Table of volume per atom, formation energy and density for crystals of space group I4/mmm

We have now calculated the volume per atom, formation energy and density for 13 crystals of space group I4/mmm, using PBEsol in VASP 6.6.1, and the results are collected in the table.

| crystal | volume per atom (Å³) | formation energy (eV/atom) | density (g/cm³) |
|---|---|---|---|
| Sr2RhO4 | 13.4 | −2.092 | 6.040 |
| K3IBr2 | 38.1 | −1.761 | 2.938 |
| Ca4As2O | 22.2 | −1.761 | 3.488 |
| Ca4P2O | 21.2 | −1.730 | 2.669 |
| K2MgH2F2 | 15.4 | −1.712 | 2.196 |
| Ti2NbN3 | 9.7 | −1.703 | 6.550 |
| Sr2Ca2AsPBr2 | 27.9 | −1.525 | 3.884 |
| Al2CoIr | 12.5 | −0.780 | 10.164 |
| HfAuGe | 17.7 | −0.505 | 13.979 |
| Sn5S4O | 22.1 | −0.493 | 5.539 |
| HfAgGe | 17.6 | −0.443 | 11.317 |
| In3Au | 22.4 | −0.012 | 10.021 |
| Ni3Ag4 | 13.9 | 0.163 | 10.353 |

None of the other crystals reaches the density of HfAuGe, which is 13.979 g/cm³, and none goes below that of K2MgH2F2, which is 2.196 g/cm³. On the whole, the formation energy follows the density upward, although some crystals may not fit the trend. The trend does not hold for Sr2RhO4 compared with K2MgH2F2. With 6.040 g/cm³ against 2.196 g/cm³, Sr2RhO4 has the higher density, but its formation energy of −2.092 eV/atom is lower than that of K2MgH2F2, which is −1.712 eV/atom.